### Computed values for crystals of space group Imma: density and mean nearest-neighbour distance

Calculated density and mean nearest-neighbour distance are given for 13 crystals of space group Imma. The calculations were done with PET-OMat-S in UPET. The mean atomic mass is fixed by the formula. It is not obtained from the calculations.

| crystal | density (g/cm³) | mean atomic mass (u) | mean nearest-neighbour distance (Å) |
|---|---|---|---|
| NbW | 13.41 | 138 | 2.78 |
| LiSbTe2 | 5.58 | 96 | 3.04 |
| AlGaTe3 | 5.45 | 96 | 2.70 |
| NbCoCu | 8.96 | 72 | 2.54 |
| ScFeRh | 7.27 | 68 | 2.61 |
| ZrSeS | 4.43 | 67 | 2.62 |
| Hf2SiN4 | 8.92 | 63 | 2.00 |
| TiBrCl | 3.96 | 54 | 2.77 |
| MgZnNi | 5.62 | 49 | 2.59 |
| MgTiPtO4 | 6.41 | 47 | 2.01 |
| Si5Ge2 | 3.19 | 41 | 2.38 |
| Na2CrNiF7 | 3.38 | 26 | 2.03 |
| Si5C2 | 2.04 | 23 | 1.89 |

On the whole, the density is higher in crystals whose mean atomic mass is higher. The trend is not without exceptions. One exception is AlGaTe3 compared with Hf2SiN4: AlGaTe3 has the higher mean atomic mass of the two (96 u against 63 u), yet its density is lower (5.45 g/cm³ against 8.92 g/cm³). Heavier atoms are found in AlGaTe3 than in Hf2SiN4. Even so, AlGaTe3 is less dense. Density is the mean atomic mass divided by the volume per atom, and the volume per atom of AlGaTe3 is 29.198 Å³, against 11.736 Å³ for Hf2SiN4. The larger volume is the reason. Of all entries, the density of NbW is highest (13.41 g/cm³). That of Si5C2 is lowest (2.04 g/cm³).